We take 12 crystals of two elements and compare their transverse speed of sound, elastic constant C12 and volume per atom, calculated with PBEsol using GPAW 26.7.0.

| crystal | transverse speed of sound (km/s) | C12 (GPa) | volume per atom (Å³) |
|---|---|---|---|
| LaP (rock salt) | 3.0 | 26.40 | 26.761 |
| LaAg (CsCl type) | 1.4 | 54.05 | 26.486 |
| TaSe4 (P4/mcc) | 2.2 | 29.92 | 22.050 |
| Si7Sn (P-4m2) | 4.2 | 34.72 | 21.642 |
| MgGa3 (Cu3Au type) | 1.7 | 49.08 | 17.948 |
| MgAg3 (Cu3Au type) | 2.0 | 84.98 | 16.944 |
| AgMo3 (Cu3Au type) | 3.0 | 213.43 | 15.353 |
| TiMo2 (I4/mmm) | 3.3 | 107.13 | 15.316 |
| NiPt (P4/mmm) | 2.5 | 161.36 | 12.769 |
| Cu3Pt (Cu3Au type) | 2.2 | 172.29 | 12.430 |
| SnO2 (rutile) | 3.6 | 164.22 | 12.115 |
| CuO (P4_2/mmc) | 1.9 | 88.98 | 10.817 |

Looking at elastic constant C12, the range runs from 26.40 GPa for LaP up to 213.43 GPa for AgMo3. On the whole, the crystals with a larger volume per atom are the ones with a lower elastic constant C12. Take AgMo3 and CuO: the volume per atom is larger for AgMo3 (15.353 Å³ against 10.817 Å³), but the elastic constant C12 is higher (213.43 GPa against 88.98 GPa). With volume per atom values of 15.353 Å³ and 15.316 Å³, AgMo3 and TiMo2 are close. Their elastic constants C12, 213.43 GPa and 107.13 GPa, are far apart.